Crystals that contain oxygen: minimum direct gap and effective electron mass

For 12 crystals that contain oxygen I calculated the minimum direct gap and effective electron mass with TPSS, running the calculations in Quantum ESPRESSO 7.5. The table lists the results. The structures used here had already been relaxed with r2SCAN. Unlike the other columns, the mean atomic mass needs no calculation beyond the formula.

| crystal | structure | minimum direct gap (eV) | electron mass (mₑ) | mean atomic mass (u) |
|---|---|---|---|---|
| Ba2ZnB2O6 | R-3m | 4.03 | 0.5 | 41.60 |
| Ba3AlPO7 | P6_3mc | 3.84 | 0.5 | 48.49 |
| Ba2CaB2O6 | R-3m | 4.60 | 0.5 | 39.30 |
| Ba2MgB2O6 | R-3m | 5.10 | 0.5 | 37.87 |
| ZrHfO4 | P2_1 | 3.99 | 1.4 | 55.62 |
| HfTi3O8 | Pmmm | 2.12 | 1.0 | 37.51 |
| YTaO4 | P2/c | 4.62 | 1.7 | 55.64 |
| NaLaHf2O6 | Fm-3m | 3.36 | 2.0 | 61.49 |
| LaTaO4 | P2/c | 4.38 | 1.6 | 63.98 |
| Ba3BPO7 | P6_3mc | 4.00 | 0.6 | 47.15 |
| TaNbV2O10 | Pm | 1.49 | 0.8 | 38.27 |
| MgO | rock salt | 5.15 | 0.4 | 20.15 |

On the whole, a higher mean atomic mass goes with a larger effective electron mass in this table. Compare Ba3AlPO7 with HfTi3O8. With 48.49 u against 37.51 u, Ba3AlPO7 has a higher mean atomic mass, yet its effective electron mass of 0.5 mₑ is smaller than the 1.0 mₑ of HfTi3O8. Of all the crystals here, NaLaHf2O6 has the largest effective electron mass (2.0 mₑ) and MgO the smallest effective electron mass (0.4 mₑ).